### Comparison of gap between filled and empty levels, maximum shift of a host atom, outward shift of the neighbours and defect formation energy across point defects in crystals that contain hafnium

Listed below are the gap between filled and empty levels, maximum shift of a host atom, outward shift of the neighbours and defect formation energy of 6 point defects in crystals that contain hafnium. None of the values is taken from experiment: each was calculated with PBEsol, with Quantum ESPRESSO used for the runs.

```
crystal    crystal structure                                                     defect  gap between filled and empty levels (eV)  max. shift of a host atom (Å)  mean outward shift of neighbours (Å)  defect formation energy (eV)
HfTi2GeO8               C222  O vacancy (next to 1 Ge, 1 Hf and 1 Ti), cell of 35 atoms                                     1.450                          0.495                                   0.0                           4.4
ZrHfO4                I4_1md                        Zr-on-Hf antisite, cell of 24 atoms                                     3.668                          0.011                                   0.0                           0.4
Zr2HfTiO8                 Pm                  O vacancy (site 6 of 8), cell of 23 atoms                                     0.605                          0.123                                   0.0                           5.4
Hf2SiGeO8                I-4                 Hf vacancy (site 1 of 2), cell of 23 atoms                                     0.000                          0.565                                   0.2                          17.5
HfTiO4                 I-4m2                               Hf vacancy, cell of 29 atoms                                     0.000                          0.465                                   0.2                          17.0
Zr3HfO8                I-42m                 Zr vacancy (site 2 of 2), cell of 23 atoms                                     0.000                          0.293                                   0.2                          17.0
```

The defect formation energy and the gap between filled and empty levels are seen to move in opposite directions in most cases, so that crystals with a higher defect formation energy tend to show a smaller gap between filled and empty levels. All defects are taken as neutral. Their energies refer to atoms exchanged with the pure elements.